**Crystals that contain tellurium: formation energy, Debye temperature, longitudinal speed of sound and Poisson's ratio**

Calculated values of formation energy, Debye temperature, longitudinal speed of sound and Poisson's ratio are reported here for 10 crystals that contain tellurium. All calculations used PBEsol as implemented in the unnamed plane-wave code.

| crystal | structure | formation energy (eV/atom) | elastic Debye temperature (K) | longitudinal speed of sound (km/s) | Poisson's ratio |
|---|---|---|---|---|---|
| Mg2Cd2Te3S | Cm | −0.703 | 184.6 | 3.6 | 0.3513 |
| ZnHg3Te2Se2 | Cm | −0.241 | 157.2 | 3.0 | 0.3506 |
| Mg2ZnHgTeS3 | Cm | −0.831 | 231.6 | 4.2 | 0.3497 |
| TlCuTe2 | I-42d | −0.075 | 165.5 | 3.1 | 0.3343 |
| MgZn2Te2Se | Cm | −0.608 | 215.7 | 3.8 | 0.3252 |
| Co2NiTe4 | spinel | −0.246 | 278.4 | 4.4 | 0.3206 |
| AlGa2Cd3Bi3Te3 | Cm | −0.142 | 175.0 | 3.2 | 0.3087 |
| AlGa2Cd3Sb3Te3 | Cm | −0.224 | 206.9 | 3.7 | 0.3000 |
| Ca2Mg4Te5S | C2/m | −1.150 | 282.0 | 4.4 | 0.2533 |
| Al2TeS2 | I4_1md | −0.863 | 278.6 | 4.1 | 0.2101 |

TlCuTe2 has the highest formation energy, at −0.075 eV/atom. Ca2Mg4Te5S has the lowest, at −1.150 eV/atom. A higher Debye temperature mostly goes with a lower formation energy in this table. The tendency does not hold for Co2NiTe4 compared with Mg2Cd2Te3S. With Debye temperature values of 278.4 K and 184.6 K, their formation energies are −0.246 eV/atom and −0.703 eV/atom, so the formation energy of Co2NiTe4 is higher. Separating the 4 crystals that contain sulfur from the others gives mean formation energies of −0.887 eV/atom and −0.256 eV/atom, respectively. Co2NiTe4 and Ca2Mg4Te5S are nearly matched in Debye temperature, at 278.4 K and 282.0 K. Their formation energy values, −0.246 eV/atom and −1.150 eV/atom, are not.